Here we consider 7 films with (010) faces and report their mean nearest-neighbour distance, surface energy, electron affinity and minimum direct gap, which were calculated at the PBEsol level with Quantum ESPRESSO 7.5.

```
crystal         crystal structure    film  mean nearest-neighbour distance (Å)  surface energy (J/m²)  electron affinity (eV)  minimum direct gap (eV)
Pb2TeSe(010)               Pmc2_1  15.0 Å                                 2.95                    0.3                     3.5                     0.62
Cd3HgTe4(010)                  Cm  11.5 Å                                 2.78                    0.2                     4.1                     1.16
ScInN2(010)                  Pmmn   9.1 Å                                 2.23                    1.0                     2.8                     1.87
Ba2LaTaO6(010)               C2/m   6.1 Å                                 2.13                    1.0                     2.3                     2.37
ZrHfO4(010)                    Pc  15.1 Å                                 2.06                    1.9                     3.6                     3.57
YScO3(010)                 P2_1/m   3.7 Å                                 2.04                    1.0                     1.7                     3.74
CsSO2F(010)                  Pnma   6.3 Å                                 1.86                    0.2                     2.0                     4.41
```

The minimum direct gap ranges from 0.62 eV for Pb2TeSe(010) to 4.41 eV for CsSO2F(010). Arranged by increasing mean nearest-neighbour distance, the crystals stand in order of decreasing minimum direct gap, with no exceptions. The mean minimum direct gap is 3.52 eV among the 4 crystals that contain oxygen and 1.22 eV among the remaining ones.